Table of volume per atom and Young's modulus for crystals of space group Pc

Entries: 9 crystals of space group Pc. For each, volume per atom and Young's modulus as calculated with PET-MAD-S 1.6 (UPET 0.3.1).

```
crystal       volume per atom (Å³)  Young's modulus (GPa)
AlGaCu2Te4                    27.4                   60.7
CdCu2SnSe2S2                  22.8                   58.5
HfWSe4                        22.1                   96.5
ZrWS4                         19.1                  101.3
HfWS4                         18.9                  114.9
Ru2SnSeS2                     17.9                  198.5
WPbO5                         13.8                  131.8
Mg2SiSnN4                     12.3                  211.6
HfWO4                         10.9                  240.2
```

Range of volume per atom: from 10.9 Å³ for HfWO4 to 27.4 Å³ for AlGaCu2Te4. In most rows a higher Young's modulus goes with a smaller volume per atom. Exception: AlGaCu2Te4 has the higher Young's modulus (60.7 GPa vs 58.5 GPa for CdCu2SnSe2S2), but its volume per atom is larger (27.4 Å³ vs 22.8 Å³). Group series HfWO4 10.9 Å³, HfWS4 18.9 Å³, HfWSe4 22.1 Å³: volume per atom goes up at each step.